Densities of crystals that contain carbon

For 7 crystals that contain carbon, densities were calculated with LDA using SIESTA and are tabulated below. Unlike the other columns, the mean atomic mass is taken from the formula.

| crystal | structure | density (g/cm³) | mean atomic mass (u) |
|---|---|---|---|
| HfTaC2 | C2/m | 14.076 | 95.9 |
| GeSn4C | Imm2 | 6.071 | 93.2 |
| SnC | Imm2 | 6.286 | 65.4 |
| MoC | P6_3/mmc | 8.865 | 54.0 |
| ZrNbC2 | P4/mmm | 7.422 | 52.0 |
| Ti4CN3 | Cmmm | 5.484 | 30.7 |
| Si4C | Imma | 2.553 | 24.9 |

The highest density belongs to HfTaC2, at 14.076 g/cm³. The lowest density belongs to Si4C, at 2.553 g/cm³. Where the mean atomic mass is higher, the density is mostly higher as well.

The trend does not hold for GeSn4C and MoC. GeSn4C has the higher mean atomic mass, 93.2 u against 54.0 u, but its density is lower, 6.071 g/cm³ against 8.865 g/cm³. The volume per atom of GeSn4C is 25.5 Å³, against 10.1 Å³ for MoC. This is why GeSn4C is less dense than MoC despite its heavier atoms.

Measured volumes are usually slightly larger than those from LDA, so measured densities are slightly lower.